## Calculated elastic constant C12 and volume per atom across crystals that contain gallium

Listed below are 6 crystals that contain gallium, each with its elastic constant C12 and volume per atom as calculated with r2SCAN+SOC in the unnamed plane-wave code.

| crystal | structure | C12 (GPa) | volume per atom (Å³) |
|---|---|---|---|
| Ga4SbAsP2 | R3m | 41.9 | 22.908 |
| GaInBiAs | R3m | 30.9 | 30.283 |
| Ga4PN3 | P-43m | 114.7 | 13.362 |
| GaInSbAs | R3m | 34.1 | 28.672 |
| Ga7Sb3P4 | R3 | 39.6 | 23.536 |
| Ga7Sb3As4 | R3 | 36.2 | 25.191 |

With 114.7 GPa, Ga4PN3 has the highest elastic constant C12 in the table, and GaInBiAs has the lowest, at 30.9 GPa. Here the ranking by volume per atom is a precise inversion of the ranking by elastic constant C12.